# Calculated net spin moment per atom and density of states near the Fermi level for films that contain nickel

For 6 films that contain nickel, the net spin moment per atom and density of states near the Fermi level were calculated with vdW-DF-C09, using SIESTA 5.4.2, and are collected in the following table. The calculations were done on structures that had previously been relaxed with PBE.

```
crystal,crystal structure,film,net moment per atom (μB),DOS within 0.2 eV of the Fermi level (states/eV per atom)
Co5Ni2(0001),–,"14 Å, Ni at the surface",1.322,1.111
FeNi(11-20),WC type,6.3 Å,1.761,1.077
Fe2Co2Ni(001),C2/m,16.4 Å,1.872,1.074
FeNi3(111),Cu3Au type,8.2 Å,1.209,0.868
MnFeNi4Si2(110),–,"8 Å, Fe at the surface",0.942,0.852
MnNi2Si(110),–,"8 Å, Mn at the surface",1.021,0.600
```

The density of states near the Fermi level is highest for Co5Ni2(0001) (1.111 states/eV per atom) and lowest for MnNi2Si(110) (0.600 states/eV per atom). A tendency can be seen for the density of states near the Fermi level to be higher where the net spin moment per atom is larger. This does not hold for Fe2Co2Ni(001) and Co5Ni2(0001). The net spin moment per atom of Fe2Co2Ni(001) is larger (1.872 μB against 1.322 μB), but its density of states near the Fermi level is lower, at 1.074 states/eV per atom against 1.111 states/eV per atom.